**Calculated maximum shift of a host atom, gap between filled and empty levels and defect formation energy of zinc interstitials**

So far, 7 zinc interstitials have been calculated with r2SCAN in VASP, and their maximum shift of a host atom, gap between filled and empty levels and defect formation energy are listed in the table.

\begin{tabular}{lrrrrr}
\hline
crystal & crystal structure & defect & max. shift of a host atom (Å) & gap between filled and empty levels (eV) & defect formation energy (eV) \\
\hline
ZnCdO2 & R3m & Zn interstitial, cell of 29 atoms & 1.92 & 0.00 & 1.111 \\
MgZnO2 & Cm & Zn interstitial, cell of 37 atoms & 0.92 & 0.75 & 4.563 \\
InGaZnO4 & R3m & Zn interstitial, cell of 29 atoms & 0.75 & 0.00 & 4.114 \\
Zn3SeS2 & P3m1 & Zn interstitial, cell of 37 atoms & 0.30 & 1.03 & 3.310 \\
Zn2Ni3O8 & P6\_3mc & Zn interstitial, cell of 27 atoms & 0.25 & 0.11 & -2.264 \\
ZnS & wurtzite & Zn interstitial, cell of 37 atoms & 0.13 & 1.08 & 5.403 \\
SrZn2P2 & P-3m1 & Zn interstitial, cell of 31 atoms & 0.12 & 0.00 & 2.604 \\
\hline
\end{tabular}

No clear connection between maximum shift of a host atom and gap between filled and empty levels appears in these results. For the rest of the table the mean maximum shift of a host atom is 0.18 Å, whereas the 4 crystals that contain oxygen average 0.96 Å. For maximum shift of a host atom, the range runs from 0.12 Å for the Zn interstitial in SrZn2P2 up to 1.92 Å for the Zn interstitial in ZnCdO2. Here the defects carry no charge, and the energies assume exchange of atoms with the pure elements.